Electron–phonon coupling constant and bulk modulus of elemental crystals

The table lists 8 elemental crystals with their electron–phonon coupling constant and bulk modulus. Every value comes from my r2SCAN calculations in the unnamed code.

```json
[
  {"crystal": "Na (hcp)", "electron–phonon coupling λ": 0.166, "bulk modulus (GPa)": 7.63},
  {"crystal": "Au (fcc)", "electron–phonon coupling λ": 0.207, "bulk modulus (GPa)": 154.27},
  {"crystal": "Li (hcp)", "electron–phonon coupling λ": 0.363, "bulk modulus (GPa)": 12.97},
  {"crystal": "Li (bcc)", "electron–phonon coupling λ": 0.431, "bulk modulus (GPa)": 13.06},
  {"crystal": "Si (I4_1/amd)", "electron–phonon coupling λ": 0.865, "bulk modulus (GPa)": 109.55},
  {"crystal": "Ta (bcc)", "electron–phonon coupling λ": 1.022, "bulk modulus (GPa)": 202.10},
  {"crystal": "Ti (fcc)", "electron–phonon coupling λ": 1.121, "bulk modulus (GPa)": 111.75},
  {"crystal": "Nb (bcc)", "electron–phonon coupling λ": 1.584, "bulk modulus (GPa)": 174.73}
]
```

Where the electron–phonon coupling constant is larger, the bulk modulus is mostly higher as well. I'd point out Li (bcc) and Au as a counterexample. Li (bcc) has an electron–phonon coupling constant of 0.431 and Au one of 0.207, while their bulk moduli are 13.06 GPa and 154.27 GPa, so the bulk modulus of Li (bcc) is lower. Nb comes out on top in electron–phonon coupling constant at 1.584, while Na sits at the bottom with 0.166.